# Calculated values of formation energy, density, degree of spin polarisation near the Fermi level and density of states near the Fermi level: crystals that contain tin

The following values of formation energy, density, degree of spin polarisation near the Fermi level and density of states near the Fermi level for 10 crystals that contain tin are calculated, not measured. The calculations used rVV10 as implemented in the unnamed code.

```
crystal    structure  formation energy (eV/atom)  density (g/cm³)  degree of spin polarisation (%)  DOS within 0.2 eV of the Fermi level (states/eV per atom)
ReSnSe2S2      P-3m1                      -0.194             6.49                               59                                                      0.552
VSnTe4          P2/m                      -0.159             6.24                               30                                                      0.791
V2Sn2Te5       P-3m1                      -0.148             6.11                               92                                                      0.750
TiCdSnTe4        R3m                      -0.334             6.04                               58                                                      0.503
CdCu2SnO4       P4mm                      -0.789             6.01                                9                                                      0.303
MoSn2Se6        C2/m                      -0.280             5.86                               30                                                      0.498
TiZnSnTe4        R3m                      -0.361             5.77                               54                                                      0.416
MgTiSnTe4        R3m                      -0.462             5.46                               55                                                      0.498
ReSn2S6        P-3m1                      -0.380             5.21                               52                                                      0.274
TiSi3SnC3       P3m1                       0.042             4.36                               40                                                      0.348
```

The density of states near the Fermi level and the density tend to go up and down together across the table. CdCu2SnO4 and MgTiSnTe4 run against this trend. The density of CdCu2SnO4 is higher (6.01 g/cm³ versus 5.46 g/cm³), while its density of states near the Fermi level is lower (0.303 states/eV per atom versus 0.498 states/eV per atom). A similar density does not guarantee a similar density of states near the Fermi level: V2Sn2Te5 and TiCdSnTe4 have a density of 6.11 g/cm³ and 6.04 g/cm³, but a density of states near the Fermi level of 0.750 states/eV per atom and 0.503 states/eV per atom. These calculations say nothing about whether every crystal listed can be made, and some of them exist only on paper.